This table gives calculated values of the outward shift of the neighbours, maximum shift of a host atom and density of states near the Fermi level for 8 point defects in crystals that contain lead. All calculations were carried out with PBEsol in VASP.

```
crystal	crystal structure	defect	mean outward shift of neighbours (Å)	max. shift of a host atom (Å)	DOS within 0.4 eV of the Fermi level (states/eV per atom)
ZnPd6Pb	P4/mmm	Zn-on-Pd antisite (site 2 of 2), cell of 32 atoms	-0.02	0.1	0.7
Y5Pb3	P6_3/mcm	Pb vacancy, cell of 31 atoms	-0.01	0.1	0.8
Li3Pb	Fm-3m	Li-on-Pb antisite, cell of 32 atoms	0.10	0.1	0.3
CdPbTe2	R-3m	Pb-on-Cd antisite, cell of 28 atoms	0.13	0.1	0.1
PdPb2	I4/mcm	Pb vacancy, cell of 23 atoms	-0.03	0.2	0.5
NbPbO3	cubic perovskite	O vacancy, cell of 39 atoms	0.00	0.3	0.3
TaPbS2	P6_3/mmc	Ta-on-Pb antisite, cell of 32 atoms	-0.34	0.3	0.4
SiPb3C2	–	Si-on-Pb antisite (next to 1 Si), sheet, cell of 24 atoms	-0.01	0.4	0.3
```

As the density of states near the Fermi level becomes higher, the outward shift of the neighbours mostly becomes smaller, with some exceptions. The Pb vacancy in Y5Pb3 and the Ta-on-Pb antisite in TaPbS2 go against this tendency. The density of states near the Fermi level is higher for the Pb vacancy in Y5Pb3 (0.8 states/eV per atom) than for the Ta-on-Pb antisite in TaPbS2 (0.4 states/eV per atom), whereas the outward shift of the neighbours of the Pb vacancy in Y5Pb3, -0.01 Å, is larger than that of the Ta-on-Pb antisite in TaPbS2, -0.34 Å. The largest outward shift of the neighbours here is that of the Pb-on-Cd antisite in CdPbTe2, 0.13 Å, and the smallest is found for the Ta-on-Pb antisite in TaPbS2, -0.34 Å.